# Computed shear modulus, volume per atom and elastic constant C12 for crystals of two elements

For 11 crystals of two elements, the shear modulus, volume per atom and elastic constant C12 were calculated with r2SCAN+D3(BJ), using VASP 6.6.1, and are collected in the table.

\begin{tabular}{lrrr}
\hline
crystal & shear modulus (GPa) & volume per atom (Å³) & C12 (GPa) \\
\hline
TeO2 (rutile) & 49.13 & 14.3 & 151.8 \\
PdSe2 (CdI2 type) & 24.21 & 19.8 & 58.9 \\
AlAs (zinc blende) & 45.50 & 22.6 & 58.3 \\
LaIn3 (Cu3Au type) & 32.86 & 26.6 & 38.0 \\
TiS2 (CdI2 type) & 32.34 & 19.0 & 31.9 \\
SnTe2 (R-3m) & 11.91 & 31.9 & 29.0 \\
CaH2 (fluorite) & 33.86 & 13.0 & 20.1 \\
SrH2 (fluorite) & 26.95 & 16.5 & 19.5 \\
MgBr2 (CdI2 type) & 13.03 & 26.3 & 17.7 \\
Sr2Si (antifluorite) & 20.12 & 36.4 & 13.0 \\
Ba2Si (antifluorite) & 12.06 & 42.4 & 9.1 \\
\hline
\end{tabular}

Of the listed crystals, Ba2Si has the largest volume per atom, at 42.4 Å³, and CaH2 the smallest, at 13.0 Å³. Where the shear modulus is higher, the volume per atom is usually smaller. An exception is seen for AlAs and SrH2: AlAs has the higher shear modulus of the two (45.50 GPa against 26.95 GPa), yet its volume per atom is larger (22.6 Å³ against 16.5 Å³).